This table contains calculated values of defect formation energy and maximum atomic spin moment for 8 silicon vacancies in crystals that contain oxygen. The calculations used PBE and were carried out in SIESTA 5.4.2.

```
crystal	crystal structure	defect	defect formation energy (eV)	max. spin moment of an atom (μB)
RbAlSiO4	P6_3	Si vacancy, cell of 41 atoms	15.214	0.853
ScInSi2O7	C2	Si vacancy, cell of 32 atoms	14.194	0.843
ZrHfSi2O8	I-4m2	Si vacancy (site 1 of 2), cell of 35 atoms	14.131	0.849
Mg2SiO4	spinel	Si vacancy, cell of 55 atoms	15.590	0.736
ZrSiO4	I4_1/a	Si vacancy, cell of 23 atoms	12.951	0.723
HfSiO4	Cmmm	Si vacancy, cell of 23 atoms	11.196	0.527
ZrHf2Si4SnO16	Immm	Si vacancy (site 2 of 2), cell of 23 atoms	11.515	1.006
SiO2	P6_322	Si vacancy, cell of 35 atoms	7.587	0.900
```

Sorting the entries by defect formation energy does not produce any recognizable order in maximum atomic spin moment. The largest value of maximum atomic spin moment is found for the Si vacancy in ZrHf2Si4SnO16, the smallest for the Si vacancy in HfSiO4. The two values are 1.006 μB and 0.527 μB.

Conditions: neutral defects. Reference for exchanged atoms: the pure elements.